**Minimum optical phonon frequency, bulk modulus and Young's modulus for crystals of four elements**

Below are 11 crystals of four elements with their minimum optical phonon frequency, bulk modulus and Young's modulus. All values come from SevenNet-0 calculations run in SevenNet 0.13.0.

| crystal | structure | min. optical phonon at Γ (cm⁻¹) | bulk modulus (GPa) | Young's modulus (GPa) |
|---|---|---|---|---|
| MgCdNF | P3m1 | 56.27 | 66.7 | 53.7 |
| Ti5Pt5Si2Ge3 | R3m | 24.36 | 148.2 | 59.0 |
| Ca2CuWO6 | Fm-3m | −223.70 | 139.8 | 74.2 |
| K2TaNbS6 | P4/mmm | −176.82 | 67.3 | 86.9 |
| LiYTi2O6 | Pmn2_1 | 109.23 | 126.7 | 148.9 |
| YScInN3 | P3m1 | 101.45 | 151.2 | 181.1 |
| HfTaSiC | R3m | 116.62 | 173.8 | 183.6 |
| ZrTiNbO6 | P3m1 | 94.16 | 211.3 | 223.6 |
| ZrTiCrN3 | I4mm | 112.89 | 262.6 | 234.1 |
| YSc4InN6 | C2/m | 133.54 | 189.2 | 242.1 |
| ZrTiVN3 | I4mm | 106.00 | 251.7 | 252.0 |

At the two ends of the minimum optical phonon frequency range are YSc4InN6, with 133.54 cm⁻¹, and Ca2CuWO6, with −223.70 cm⁻¹. Sorting by minimum optical phonon frequency roughly sorts by Young's modulus too: a higher minimum optical phonon frequency mostly goes with a higher Young's modulus. An exception appears with LiYTi2O6, whose minimum optical phonon frequency of 109.23 cm⁻¹ exceeds that of ZrTiNbO6 (94.16 cm⁻¹). Its Young's modulus, 148.9 GPa, is nevertheless lower than that of ZrTiNbO6, 223.6 GPa. HfTaSiC and ZrTiVN3 form a further exception. HfTaSiC's minimum optical phonon frequency is higher, at 116.62 cm⁻¹ against 106.00 cm⁻¹, and still its Young's modulus is lower: 183.6 GPa against 252.0 GPa for ZrTiVN3. Averaged over the 5 crystals that contain nitrogen, the minimum optical phonon frequency is 102.03 cm⁻¹. For the rest it is −9.36 cm⁻¹.

In this table, a negative phonon frequency marks an imaginary mode, so the structure as given is not stable. A calculated structure is not proof that a crystal can be made. Several of the crystals here are known only from calculations.